**Lattice parameter b and formation energy across crystals of space group Pmc2_1 that contain nickel**

The table lists the lattice parameter b and formation energy of 10 crystals of space group Pmc2_1 that contain nickel, calculated with r2SCAN in VASP.

```
crystal	b (Å)	formation energy (eV/atom)
NiPtSi2	5.8119	-0.58
ScTaGa2Ni2	7.1085	-0.50
CoNi3Si2	7.0034	-0.48
CoNi3Si4	5.6584	-0.48
CoNiSi2	5.7775	-0.46
ZrNiSi2	6.8133	-0.40
NiPdSiGe	5.9683	-0.40
Ni2SiGe	5.7079	-0.36
NiPdGe2	6.0713	-0.34
NiRuGe2	6.1935	-0.28
```

The lattice parameter b says little about the formation energy in this set of crystals. The largest lattice parameter b belongs to ScTaGa2Ni2 at 7.1085 Å, the smallest lattice parameter b to CoNi3Si4 at 5.6584 Å. CoNi3Si4 (5.6584 Å) and Ni2SiGe (5.7079 Å) hardly differ in lattice parameter b, but their formation energy is -0.48 eV/atom and -0.36 eV/atom.